### The elastic constant C12, shear modulus and transverse speed of sound of crystals that contain gallium

Listed below are the elastic constant C12, shear modulus and transverse speed of sound of 16 crystals that contain gallium, as calculated in the unnamed code with PBEsol.

| crystal | C12 (GPa) | shear modulus (GPa) | transverse speed of sound (km/s) |
|---|---|---|---|
| AlGa2N3 (I-4m2) | 54.4 | 109.39 | 4.6 |
| AlGa2In3N6 (P3m1) | 107.6 | 70.71 | 3.4 |
| GaRu3Ge2 (P6/mmm) | 195.6 | 50.35 | 2.4 |
| BaAlGa (P-6m2) | 32.6 | 25.72 | 2.4 |
| LuGa2InO6 (P-3m1) | 138.6 | 77.64 | 3.2 |
| GaInSbAs (R3m) | 34.8 | 28.49 | 2.3 |
| AlGa2Co2 (P-3m1) | 108.1 | 76.84 | 3.3 |
| AlGa2Sb3 (I-4m2) | 20.5 | 30.58 | 2.4 |
| AlGa2In3P6 (P31m) | 50.5 | 38.46 | 3.0 |
| YGaO3 (P6_3cm) | 109.0 | 76.46 | 3.7 |
| Sc2GaCu (P4/mmm) | 29.6 | 45.99 | 2.9 |
| Ga2SbAs (P3m1) | 35.2 | 34.87 | 2.5 |
| ScGaO3 (R-3c) | 158.3 | 70.56 | 3.9 |
| Th2GaH4 (I4/mcm) | 63.1 | 65.51 | 2.6 |
| YGaN2 (P4/mmm) | 70.6 | 106.01 | 4.1 |
| Sc3Al3Ga2Ni (P-62m) | 51.3 | 79.17 | 4.2 |

The highest shear modulus in the table belongs to AlGa2N3, at 109.39 GPa, while the lowest is that of BaAlGa, at 25.72 GPa. A tendency can be observed for the transverse speed of sound to be higher in crystals whose shear modulus is higher, though not without exceptions. LuGa2InO6 departs from this tendency: its shear modulus is higher than that of ScGaO3 (77.64 GPa against 70.56 GPa), yet its transverse speed of sound is lower (3.2 km/s against 3.9 km/s). A further exception is found for GaRu3Ge2 and AlGa2In3P6. Although GaRu3Ge2 has the higher shear modulus (50.35 GPa against 38.46 GPa), its transverse speed of sound of 2.4 km/s is lower than that of AlGa2In3P6, which is 3.0 km/s. Among the 3 crystals that contain nitrogen, the shear modulus averages 95.37 GPa, whereas the remaining crystals average 53.90 GPa. In shear modulus, LuGa2InO6 and Sc3Al3Ga2Ni are almost equal, at 77.64 GPa and 79.17 GPa. In transverse speed of sound, by contrast, they differ distinctly, at 3.2 km/s and 4.2 km/s.

The present calculations say nothing about whether each crystal can be synthesised, and certain of them exist only on paper.